**Electron mean free path at 300 K, lattice parameter a, electron–phonon coupling constant and c-axis phonon-limited resistivity at 300 K calculated for crystals of space group I4/mmm that contain carbon**

Listed below are the electron mean free path at 300 K, lattice parameter a, electron–phonon coupling constant and c-axis phonon-limited resistivity at 300 K of 11 crystals of space group I4/mmm that contain carbon. The values were calculated with the unnamed code at the r2SCAN level.

| crystal | electron mean free path at 300 K (nm) | a (Å) | electron–phonon coupling λ | c-axis phonon-limited resistivity at 300 K (μΩ cm) |
|---|---|---|---|---|
| Ti3VC4 | 4.80 | 4.28 | 0.5 | 25.74 |
| Zr3C2N | 9.88 | 3.30 | 0.4 | 15.46 |
| Ti3C2N | 8.87 | 3.04 | 0.4 | 13.62 |
| Ti4CN3 | 6.45 | 4.25 | 0.5 | 35.74 |
| Hf4CN2 | 3.45 | 4.53 | 0.8 | 34.23 |
| Ti4CN2 | 2.94 | 4.23 | 0.7 | 41.64 |
| Zr4CN2 | 3.17 | 4.60 | 0.7 | 40.10 |
| Hf3C2N | 11.75 | 3.25 | 0.4 | 12.86 |
| Zr4CN3 | 7.07 | 4.62 | 0.6 | 25.55 |
| Ti3WC4 | 4.82 | 4.32 | 0.7 | 35.18 |
| Hf4CN3 | 7.69 | 4.55 | 0.5 | 23.43 |

Crystals with a larger electron–phonon coupling constant tend to show a larger lattice parameter a as well. One counterexample is found in Ti4CN2, whose electron–phonon coupling constant is larger than that of Hf4CN3 (0.7 against 0.5) while its lattice parameter a is smaller (4.23 Å against 4.55 Å). Among the crystals listed, Zr4CN3 exhibits the largest lattice parameter a, at 4.62 Å, while Ti3C2N exhibits the smallest, at 3.04 Å.